The table lists 8 films that contain sulfur with their ionisation energy, minimum direct gap and electron affinity, all calculated with PBE+D4 in VASP. The crystal structures were relaxed beforehand with PBE, a different method from the one used for these values.

<table>
<tr><th>crystal</th><th>crystal structure</th><th>film</th><th>ionisation energy (eV)</th><th>minimum direct gap (eV)</th><th>electron affinity (eV)</th></tr>
<tr><td>Zn3Se2S(11-20)</td><td>P3m1</td><td>4.0 Å</td><td>5.92</td><td>2.54</td><td>3.4</td></tr>
<tr><td>Zn2CdSeS2(100)</td><td>Imm2</td><td>4.0 Å</td><td>5.83</td><td>2.31</td><td>3.5</td></tr>
<tr><td>LiAlS2(11-20)</td><td>R3m</td><td>5.7 Å</td><td>6.11</td><td>2.06</td><td>4.1</td></tr>
<tr><td>Mg5TeSe3S(100)</td><td>Imm2</td><td>8.6 Å</td><td>5.47</td><td>2.02</td><td>3.4</td></tr>
<tr><td>CdS(11-20)</td><td>wurtzite</td><td>8.4 Å</td><td>6.13</td><td>1.85</td><td>4.3</td></tr>
<tr><td>Zn2CdHgS4(11-20)</td><td>P3m1</td><td>10.0 Å</td><td>5.87</td><td>1.49</td><td>4.4</td></tr>
<tr><td>Au2S3(010)</td><td>Fdd2</td><td>10.8 Å</td><td>5.19</td><td>0.33</td><td>4.9</td></tr>
<tr><td>Cd2SeS(11-20)</td><td>R-3m</td><td>7.9 Å</td><td>5.17</td><td>0.27</td><td>4.9</td></tr>
</table>

The minimum direct gap ranges from 0.27 eV for Cd2SeS(11-20) up to 2.54 eV for Zn3Se2S(11-20). In most cases a crystal whose minimum direct gap is larger than another's has an electron affinity that is smaller.

Compare Zn2CdSeS2(100) and Mg5TeSe3S(100): the minimum direct gap is 2.31 eV for Zn2CdSeS2(100) and 2.02 eV for Mg5TeSe3S(100), while the electron affinity is 3.5 eV and 3.4 eV. So here the larger minimum direct gap goes with the larger electron affinity. The 3 crystals that contain zinc have a mean minimum direct gap of 2.11 eV, the others one of 1.31 eV.